# Calculated values of band gap and maximum atomic spin moment for crystals that contain chromium

We calculated the band gap and maximum atomic spin moment of 10 crystals that contain chromium with r2SCAN, using GPAW 26.7.0, and collect the results in the table below. Prior to these calculations, the crystal structures were relaxed with rev-vdW-DF2. The mean atomic mass is included for reference and is fixed by the formula, independent of the calculations.

```
crystal    structure  band gap (eV)  max. spin moment of an atom (μB)  mean atomic mass (u)
CrWTe4         P-6m2           0.00                              2.63                124.37
CrMoTe4        P-6m2           0.00                              2.64                109.72
TaCrTe4        P-6m2           0.00                              2.68                123.89
CrTeSe          P3m1           0.00                              2.74                 86.19
CrPS4           C2/m           1.13                              2.76                 35.20
CrCl3            R-3           2.39                              2.78                 39.59
CrGaS2Br2       Pmm2           1.03                              2.79                 57.61
CrGaS2I2        Pmm2           0.87                              2.80                 73.27
CrSBr           Pmmn           0.94                              2.82                 54.65
MnCrP2S6          C2           0.00                              4.12                 36.12
```

The 4 crystals that contain tellurium have a mean band gap of 0.00 eV, compared with 1.06 eV for the remaining crystals. For the majority of entries, a crystal whose mean atomic mass is higher than that of another has a smaller band gap. For CrGaS2Br2 and MnCrP2S6 the trend is reversed: CrGaS2Br2 has the higher mean atomic mass of the two (57.61 u against 36.12 u), while its band gap is larger (1.03 eV against 0.00 eV).